Crystals of space group F-43m: densities

This entry lists 10 crystals of space group F-43m together with their densities, which I obtained from PBE calculations in VASP 6.6.1. Unlike the other columns, the mean atomic mass needs no calculation, since the formula fixes it.

```
crystal   mean atomic mass (u)  density (g/cm³)
NaTa4F                   127.6            10.24
MgSb4Se                   98.4             5.83
TaPSe4                    88.0             7.43
As5S                      67.8             5.59
Ga2TeS5                   53.4             2.62
TaF4                      51.4             7.66
ZnBe3Se4                  51.0             2.89
Li5BiS                    39.4             2.33
NiCuF4                    33.0             4.96
Si4Cl                     29.6             2.01
```

Crystals with a higher mean atomic mass mostly have a higher density as well, though not without exceptions. MgSb4Se does not fit this: its mean atomic mass is higher than that of TaF4 (98.4 u against 51.4 u), yet its density is lower (5.83 g/cm³ against 7.66 g/cm³).

I find MgSb4Se less dense than TaF4 even though its atoms are heavier. This comes from the volume per atom, which is 28.03 Å³ for MgSb4Se and 11.14 Å³ for TaF4. The 3 crystals that contain tantalum have a mean density of 8.44 g/cm³, the others one of 3.75 g/cm³. NaTa4F has the highest density in the table, 10.24 g/cm³, and Si4Cl the lowest, 2.01 g/cm³. TaF4 and ZnBe3Se4 have nearly the same mean atomic mass (51.4 u and 51.0 u), but clearly different values of density: 7.66 g/cm³ and 2.89 g/cm³.